**Crystals of two elements: calculated mean nearest-neighbour distance, density and maximum zone-centre phonon frequency without LO shift**

The table below lists the mean nearest-neighbour distance, density and maximum zone-centre phonon frequency without LO shift of 11 crystals of two elements. I calculated all values with optB88-vdW in SIESTA 5.4.2.

```
crystal     structure  mean nearest-neighbour distance (Å)  density (g/cm³)  max. phonon at Γ, no LO shift (cm⁻¹)
Ag3Sn      Cu3Au type                                3.027             9.36                                147.30
GaSn            I-4m2                                2.924             6.25                                126.64
ZrN         NiAs type                                2.306             7.14                                622.76
Mg2Sn    antifluorite                                2.947             3.52                                224.43
GaAs      zinc blende                                2.501             4.99                                252.43
PbI2             R-3m                                3.280             5.94                                126.36
NaBi           P4/mmm                                3.445             6.63                                164.54
MgTe         wurtzite                                2.818             3.66                                259.53
Al3Mo          I4/mmm                                2.706             4.76                                359.18
CrTe2           P-3m1                                2.731             6.33                                218.42
NaCu2     cubic Laves                                2.690             5.36                                260.40
```

The largest mean nearest-neighbour distance in the table belongs to NaBi, at 3.445 Å, and the smallest to ZrN, at 2.306 Å. Crystals with a higher maximum zone-centre phonon frequency without LO shift mostly have a smaller mean nearest-neighbour distance. NaBi and GaSn go against this: with 164.54 cm⁻¹ against 126.64 cm⁻¹, NaBi has the higher maximum zone-centre phonon frequency without LO shift, while its mean nearest-neighbour distance (3.445 Å) is larger than that of GaSn (2.924 Å).